### Films that contain antimony: electron affinity, minimum direct gap and mean nearest-neighbour distance

This exercise uses 7 films that contain antimony. Their electron affinity, minimum direct gap and mean nearest-neighbour distance come from calculations with PBEsol in the unnamed plane-wave code.

| crystal | crystal structure | film | electron affinity (eV) | minimum direct gap (eV) | mean nearest-neighbour distance (Å) |
|---|---|---|---|---|---|
| Al4SbAsP2(11-20) | R3m | 4.0 Å | 3.796 | 1.94 | 2.3561 |
| InSb(001) | Pa-3 | 4.0 Å | 3.779 | 1.40 | 2.7840 |
| GaSb(11-20) | wurtzite | 4.3 Å | 3.849 | 1.25 | 2.5955 |
| Mg2SbN3(110) | Cmc2_1 | 15.4 Å | 4.304 | 1.20 | 1.9942 |
| InCdSbS(11-20) | R3m | 8.8 Å | 3.962 | 1.16 | 2.5790 |
| SrCaSbI(110) | P4/mmm | 6.6 Å | 3.132 | 0.80 | 3.1697 |
| CuSbS2(100) | Pnma | 12.0 Å | 4.843 | 0.42 | 2.3272 |

SrCaSbI(110) has the largest mean nearest-neighbour distance in the table, 3.1697 Å. The smallest mean nearest-neighbour distance belongs to Mg2SbN3(110), with 1.9942 Å. As a rule, the electron affinity is smaller in the crystals whose mean nearest-neighbour distance is larger. The rule is not strict. GaSb(11-20) has a larger mean nearest-neighbour distance than Al4SbAsP2(11-20) (2.5955 Å against 2.3561 Å). Yet its electron affinity is larger: 3.849 eV against 3.796 eV. Al4SbAsP2(11-20) and CuSbS2(100) are almost alike in mean nearest-neighbour distance, with 2.3561 Å and 2.3272 Å. In electron affinity they are clearly apart, with 3.796 eV and 4.843 eV.